### A table of surface energy relative to the bulk and H2, ionisation energy and band gap for films that contain silicon

This table collects calculated values for 6 films that contain silicon. The properties shown are surface energy relative to the bulk and H2, ionisation energy and band gap, and every value comes from LDA calculations in CP2K.

```
crystal	crystal structure	film	surface energy against bulk and H2 (J/m²)	ionisation energy (eV)	band gap (eV)
SiC(10-10)	P6_3mc	10.7 Å, H-capped	-0.29	5.0	2.618
Si2Ge3Sn(010)	Imm2	6.0 Å, H-capped	0.08	4.1	1.085
Si3Ge(100)	Fmm2	9.7 Å, H-capped	0.06	4.5	0.984
SiGe2Sn(110)	I-42d	4.2 Å, H-capped	0.15	4.8	2.057
SiGe(110)	zinc blende	7.9 Å, H-capped	0.06	4.4	1.219
SiGe5(100)	I-4m2	4.0 Å, H-capped	0.12	4.6	2.112
```

In this table, a larger band gap mostly comes with a higher ionisation energy. We should read this as a tendency, since not every pair of crystals follows it. We can see an exception when we compare Si2Ge3Sn(010) with Si3Ge(100). Si2Ge3Sn(010) has the larger band gap (1.085 eV against 0.984 eV), and yet its ionisation energy of 4.1 eV is lower than the 4.5 eV of Si3Ge(100). Of all the crystals in the table, SiC(10-10) has the largest band gap, at 2.618 eV, and Si3Ge(100) has the smallest band gap, at 0.984 eV.